Below are 13 crystals of space group P4/mmm that contain selenium with their minimum optical phonon frequency, lattice parameter a, formation energy and maximum zone-centre phonon frequency without LO shift. All values are calculated, with SevenNet-l3i5 in SevenNet.

```
crystal     min. optical phonon at Γ (cm⁻¹)   a (Å)  formation energy (eV/atom)  max. phonon at Γ, no LO shift (cm⁻¹)
TlBiSeS                              -168.1  4.3069                       -0.24                                138.24
Hg4Te2SeS                             -68.7  4.2271                        0.01                                160.24
Zn4Te2SeS                            -117.1  3.9190                       -0.27                                179.17
Cd4Te2SeS                             -77.1  4.1786                       -0.35                                186.29
SrCaCu2Se4                             46.5  4.7829                       -0.94                                194.60
TlBiSeO                              -356.9  4.1217                       -0.22                                205.81
Ba2TiSnSe6                           -134.6  5.2229                       -1.15                                233.07
Sr2TiBiSe6                           -145.3  5.2765                       -0.94                                233.45
BaSrTi2Se6                            -85.0  5.0642                       -1.39                                240.83
Ti2SnPbSe6                           -108.4  4.9996                       -0.60                                241.48
Sr2TiTaSe6                            -68.5  5.0778                       -1.21                                244.54
SrCaSn2Se6                           -125.3  5.1800                       -0.61                                246.94
Mg3Ag2P2Se                            -48.9  3.9293                       -0.46                                303.35
```

The lattice parameter a of Sr2TiBiSe6, 5.2765 Å, is the largest in the table, and that of Zn4Te2SeS, 3.9190 Å, is the smallest. The lattice parameter a and the formation energy tend to move in opposite directions, with some exceptions. I note Sr2TiBiSe6 and BaSrTi2Se6 as one departure from the rule. The lattice parameter a of Sr2TiBiSe6 (5.2765 Å) is larger than that of BaSrTi2Se6 (5.0642 Å), and still its formation energy, -0.94 eV/atom, is higher than -1.39 eV/atom. I list imaginary phonon frequencies as negative numbers in this table. Wherever one appears, the structure is not stable in the form given.